For 10 antimony-doped crystals that contain germanium, the distance to the site's neighbours and substitution energy were determined by calculation. The method was PBEsol and the code was GPAW 26.7.0.

```
crystal    crystal structure                                                                defect  mean distance to neighbours (Å)  substitution energy (eV)
CrGeTe3                    –                                     Sb-doped, sheet, cell of 30 atoms                             2.81                     0.320
Si2Ge9Sn                P3m1                                            Sb-doped, cell of 48 atoms                             2.63                     0.375
GeSnTe2                  R3m                                            Sb-doped, cell of 32 atoms                             3.07                     0.535
Ge2TeS                    Cm                                            Sb-doped, cell of 36 atoms                             2.97                     0.625
Si7Ge                  P-42m  Sb-doped, −2.25% biaxial strain in the (001) plane, cell of 32 atoms                             2.55                     0.866
Si6GeC                    Pm                                            Sb-doped, cell of 32 atoms                             2.22                     0.924
Si2Ge3                   R3m                                            Sb-doped, cell of 30 atoms                             2.59                     0.945
Si2Ge2SnC               P3m1                                            Sb-doped, cell of 24 atoms                             2.61                     0.968
SiGeSn2O8                 C2                                            Sb-doped, cell of 24 atoms                             1.99                     1.379
Ge2SiN4                 Imma                                            Sb-doped, cell of 28 atoms                             2.07                     3.331
```

In broad terms, the distance to the site's neighbours tends to be smaller where the substitution energy is higher. One exception is Sb-doped GeSnTe2 relative to Sb-doped CrGeTe3. The substitution energy is 0.535 eV for Sb-doped GeSnTe2 and 0.320 eV for Sb-doped CrGeTe3, but the distance to the site's neighbours of Sb-doped GeSnTe2, 3.07 Å, is larger than the 2.81 Å of Sb-doped CrGeTe3. Of the crystals considered, Sb-doped Ge2SiN4 has the highest substitution energy, at 3.331 eV, whereas Sb-doped CrGeTe3 has the lowest, at 0.320 eV. The mean substitution energy is 0.493 eV for the 3 crystals that contain tellurium and 1.255 eV for all others.